For 18 crystals that contain cadmium, the mean nearest-neighbour distance and density were obtained from PBEsol calculations in Quantum ESPRESSO and are collected in the following table. The mean atomic mass is included for reference and is derived from the chemical formula rather than from the calculations.

\begin{tabular}{lrrrr}
\hline
crystal & structure & mean atomic mass (u) & mean nearest-neighbour distance (Å) & density (g/cm³) \\
\hline
Cd2SiGeN4 & P3m1 & 47.7 & 1.88 & 6.229 \\
CdSn4S5 & I4/mmm & 74.8 & 2.70 & 5.412 \\
Cd4Te3Se & Pm & 113.9 & 2.73 & 5.776 \\
Mg2Cd2SO3 & P4/mmm & 44.2 & 2.22 & 5.447 \\
CdSnS2 & P4/mmm & 73.8 & 2.78 & 5.717 \\
Cd2SnO4 & Pbam & 58.2 & 2.13 & 7.649 \\
CdPb4Te5 & C2/m & 157.9 & 3.12 & 8.201 \\
CdAu2GeTe4 & I-42m & 136.2 & 2.69 & 7.258 \\
KLaCd2O4 & P4/mmm & 58.4 & 2.32 & 6.069 \\
Cd6TeS5 & Cm & 80.2 & 2.55 & 5.075 \\
Cd3Cu7Ag2 & P-4m2 & 83.1 & 2.66 & 9.733 \\
CdPt3 & Cu3Au type & 174.4 & 2.81 & 18.424 \\
MgSc4CdSe8 & F-43m & 67.7 & 2.61 & 4.566 \\
CdGeP2 & P-4m2 & 61.7 & 2.40 & 4.615 \\
Cd3Te2Se & P-3m1 & 111.9 & 2.92 & 7.296 \\
Cd2TeS & Cm & 96.1 & 2.61 & 5.448 \\
CdCu2GeSe4 & I-42m & 78.5 & 2.42 & 5.760 \\
CdTe & P6\_422 & 120.0 & 2.84 & 6.544 \\
\hline
\end{tabular}

The largest mean nearest-neighbour distance in the table is found for CdPb4Te5 (3.12 Å), and the smallest for Cd2SiGeN4 (1.88 Å). A tendency for the mean atomic mass to be higher in crystals whose mean nearest-neighbour distance is larger can be seen in the table.

Contrary to this tendency, CdSnS2 has a larger mean nearest-neighbour distance than Cd2TeS (2.78 Å against 2.61 Å), while its mean atomic mass is lower (73.8 u against 96.1 u). A similar mean nearest-neighbour distance does not imply a similar mean atomic mass, as shown by CdSnS2 (2.78 Å, 73.8 u) and CdPt3 (2.81 Å, 174.4 u).